Listed here are 11 crystals that contain molybdenum together with their density of states near the Fermi level and maximum atomic spin moment, each obtained from a PBE calculation in VASP 6.6.1. Structural relaxation had been done earlier, with PBEsol.

```
crystal             DOS within 0.2 eV of the Fermi level (states/eV per atom)  max. spin moment of an atom (μB)
Ag6Mo (Fm-3m)                                                           0.471                               3.0
Li7Mo (Fm-3m)                                                           0.469                               2.8
Ti2Cr2MoN5 (R3m)                                                        0.585                               2.5
MgFeCuMo (P4mm)                                                         0.688                               2.5
K2MoCl6 (Fm-3m)                                                         0.554                               1.7
FeMoB2 (Pmc2_1)                                                         0.602                               1.5
Cr3Mo3Pb2 (R32)                                                         0.830                               1.1
CrMoSi2 (P2_1)                                                          0.777                               1.1
CoNi2Mo (F-43m)                                                         1.078                               0.7
FeMoSi2 (P2_1)                                                          0.763                               0.5
Co3Mo (Cu3Au type)                                                      0.760                               0.3
```

The density of states near the Fermi level ranges from 0.469 states/eV per atom for Li7Mo to 1.078 states/eV per atom for CoNi2Mo. Crystals with a larger maximum atomic spin moment mostly have a lower density of states near the Fermi level. Cr3Mo3Pb2 goes against this trend. Its maximum atomic spin moment is larger than that of Co3Mo, 1.1 μB against 0.3 μB. Yet its density of states near the Fermi level is higher, 0.830 states/eV per atom against 0.760 states/eV per atom.